The table lists the formation energy and mean nearest-neighbour distance of 17 crystals that contain nitrogen. All values were calculated with PBE+D3(BJ) in VASP.

| crystal | structure | formation energy (eV/atom) | mean nearest-neighbour distance (Å) |
|---|---|---|---|
| In2IN | R3m | 0.05 | 2.623 |
| Cs2Zn3N2O | P6/mmm | 0.05 | 2.441 |
| TaBrN | P3m1 | -0.51 | 2.271 |
| KAlNCl | R3m | -0.13 | 2.156 |
| ZnSe3N | C2/m | 0.26 | 2.027 |
| GaN | wurtzite | -0.57 | 1.954 |
| TiSiN2F2 | Cmmm | -1.60 | 1.898 |
| AlGa2N3 | P-6m2 | -0.38 | 1.832 |
| In2B3PN4 | R3m | -0.19 | 1.767 |
| AlP3N4 | Imm2 | -0.01 | 1.735 |
| B5SbN6 | R32 | -0.47 | 1.528 |
| B6SbN5 | Amm2 | -0.28 | 1.509 |
| ScB7N8 | Pmm2 | -0.72 | 1.496 |
| B6AsN5 | Amm2 | -0.61 | 1.492 |
| AlB7N8 | Imm2 | -1.02 | 1.477 |
| AlB5N6 | Amm2 | -1.03 | 1.475 |
| AlH4NF4 | I4/mcm | -2.00 | 1.418 |

In2IN has the largest mean nearest-neighbour distance, 2.623 Å. AlH4NF4 has the smallest mean nearest-neighbour distance, 1.418 Å. A trend links the two properties. When the formation energy is higher, the mean nearest-neighbour distance is usually larger as well. AlP3N4 and TaBrN go against this trend. The formation energy of AlP3N4 is higher (-0.01 eV/atom against -0.51 eV/atom). Yet its mean nearest-neighbour distance is smaller: 1.735 Å against 2.271 Å. B6SbN5 and TiSiN2F2 form another counterexample. The formation energy of B6SbN5 is higher (-0.28 eV/atom against -1.60 eV/atom), while its mean nearest-neighbour distance is smaller (1.509 Å against 1.898 Å).